We begin with a table of 10 strontium vacancies and their maximum gap near the Fermi level and defect formation energy. The values come from calculations with PBEsol, carried out in Quantum ESPRESSO 7.5.

```
crystal       crystal structure                                                                defect  max. gap near the Fermi level (eV)  defect formation energy (eV)
SrCaTi2O6                 I-42m                                          Sr vacancy, cell of 39 atoms                                 2.2                         9.159
BaSrTi2O6                   R3m                                          Sr vacancy, cell of 39 atoms                                 2.2                         8.840
SrTiO3         cubic perovskite                                          Sr vacancy, cell of 39 atoms                                 2.0                         8.785
Sr2NCl                     R-3m  Sr vacancy, +1% biaxial strain in the (0001) plane, cell of 27 atoms                                 2.0                         4.431
Ba3Sr5Ti8O24             P4/mmm                            Sr vacancy (site 4 of 4), cell of 39 atoms                                 1.9                         8.895
Sr2SnS4                    Ama2                            Sr vacancy (7-fold site), cell of 27 atoms                                 1.5                         6.077
SrZn2P2                   P-3m1                                          Sr vacancy, cell of 29 atoms                                 0.8                         4.403
Sr3GaP3                    Cmce                            Sr vacancy (8-fold site), cell of 27 atoms                                 0.6                         4.456
Sr3VMnO8                    R3m                            Sr vacancy (site 1 of 3), cell of 25 atoms                                 0.5                         6.927
Sr6BiSbN2                 Fm-3m                                          Sr vacancy, cell of 29 atoms                                 0.4                         3.482
```

If we compare the maximum gap near the Fermi level with the defect formation energy, we see a general tendency for a larger maximum gap near the Fermi level to come with a higher defect formation energy. We should not read too much into this tendency. For the Sr vacancy in Sr2NCl the maximum gap near the Fermi level is 2.0 eV and for the Sr vacancy in Sr3VMnO8 it is 0.5 eV, so the Sr vacancy in Sr2NCl has the larger maximum gap near the Fermi level. Its defect formation energy, however, is lower, at 4.431 eV against 6.927 eV. The defect formation energy of the Sr vacancy in SrCaTi2O6, 9.159 eV, is the highest in the table, while that of the Sr vacancy in Sr6BiSbN2, 3.482 eV, is the lowest. All defects here carry no charge. Their energies are given for atoms exchanged with the pure elements.